We report here the surface energy and band gap of 8 films that contain oxygen. Each value comes from an r2SCAN calculation run in the unnamed plane-wave code.

| crystal | crystal structure | film | surface energy (J/m²) | band gap (eV) |
|---|---|---|---|---|
| SiO2(0001) | P3_221 | 5.4 Å | 2.6 | 4.27 |
| MgO(110) | rock salt | 10.4 Å | 2.5 | 2.69 |
| ZrO2(010) | P2_1/c | 13.1 Å | 2.6 | 2.48 |
| AlInO3(11-20) | R3c | 7.8 Å | 1.5 | 2.37 |
| TiO2(001) | I4_1/amd | 4.9 Å | 1.3 | 2.21 |
| RuO2(001) | rutile | 6.2 Å | 2.0 | 0.00 |
| PaSO(110) | half-Heusler | 10.5 Å | -0.8 | 0.00 |
| InMoO4(010) | Cmmm | 10.2 Å | 0.8 | 0.00 |

There is a general tendency for the surface energy to be higher in crystals whose band gap is larger. An exception is found in TiO2(001) and RuO2(001). The band gap is 2.21 eV for TiO2(001) and 0.00 eV for RuO2(001), so TiO2(001) has the larger band gap, while its surface energy, 1.3 J/m², is lower than that of RuO2(001), 2.0 J/m².